All values of band gap, minimum optical phonon frequency, maximum zone-centre phonon frequency without LO shift and mean nearest-neighbour distance in the table refer to 13 crystals that contain indium and were computed with SIESTA 5.4.2 at the vdW-DF-cx level.

| crystal | structure | band gap (eV) | min. optical phonon at Γ (cm⁻¹) | max. phonon at Γ, no LO shift (cm⁻¹) | mean nearest-neighbour distance (Å) |
|---|---|---|---|---|---|
| InAlSb2 | R3m | 0.34 | 36.7 | 310 | 2.73 |
| InSnTe2 | P4/mmm | 0.00 | 37.4 | 108 | 3.15 |
| GaInSe2 | P-6m2 | 0.41 | -25.8 | 296 | 2.57 |
| InAgO2 | R-3m | 0.19 | 77.0 | 594 | 2.12 |
| AlIn2N3 | P-3m1 | 0.97 | 114.1 | 604 | 2.22 |
| GaInCu2O4 | P-3m1 | 0.38 | 35.4 | 718 | 1.92 |
| ScInCS | P3m1 | 1.01 | 75.1 | 616 | 2.22 |
| InAuSe2 | R3m | 0.00 | 37.1 | 162 | 2.80 |
| GaIn2Sb3 | Imm2 | 0.00 | 36.5 | 209 | 2.74 |
| InCuSe2 | P3m1 | 0.00 | 34.0 | 225 | 2.49 |
| ScInN2 | R-3m | 1.90 | 138.6 | 573 | 2.27 |
| In2Pb | antifluorite | 0.00 | 82.2 | 93 | 3.17 |
| ScInGeS | P3m1 | 0.00 | 80.0 | 277 | 2.60 |

InAgO2 and AlIn2N3 are almost equal in maximum zone-centre phonon frequency without LO shift, at 594 cm⁻¹ and 604 cm⁻¹, but their band gaps of 0.19 eV and 0.97 eV are clearly distinct. Across the table, the band gap generally follows the maximum zone-centre phonon frequency without LO shift: where the maximum zone-centre phonon frequency without LO shift is higher, the band gap is usually larger too.

Not all pairs follow the trend. For GaInCu2O4, the maximum zone-centre phonon frequency without LO shift is higher than for ScInN2 (718 cm⁻¹ against 573 cm⁻¹), while the band gap of GaInCu2O4 (0.38 eV) is smaller than that of ScInN2 (1.90 eV). An additional exception appears for InAgO2 and GaInSe2, where the higher maximum zone-centre phonon frequency without LO shift belongs to InAgO2 (594 cm⁻¹, as opposed to 296 cm⁻¹) even though the band gap of InAgO2 is smaller (0.19 eV compared with 0.41 eV). The table gives phonon frequencies, and any entry with a negative sign should be read as an imaginary frequency. Such a frequency shows that the structure, as given, is not stable.